This table covers 6 crystals that contain arsenic. Its columns hold the effective electron mass and density, which we obtain from PBEsol+U calculations in VASP.

```
crystal                electron mass (mₑ)  density (g/cm³)
MgAs2O6 (C2/m)                       0.42              4.0
ZnSiAs2 (I-42d)                      0.34              4.8
AlCuAsCl (R3m)                       0.21              3.9
LuZn3As2P (P-6m2)                    0.10              5.4
ZnSiSbAs (I2_12_12_1)                0.06              5.0
ZnSnAsP (I2_12_12_1)                 0.04              5.1
```

The density ranges from 3.9 g/cm³ for AlCuAsCl to 5.4 g/cm³ for LuZn3As2P. Crystals with a larger effective electron mass mostly have a lower density. MgAs2O6 and AlCuAsCl break the tendency. The effective electron mass is larger for MgAs2O6 (0.42 mₑ, against 0.21 mₑ), while the density is higher for MgAs2O6 (4.0 g/cm³, against 3.9 g/cm³).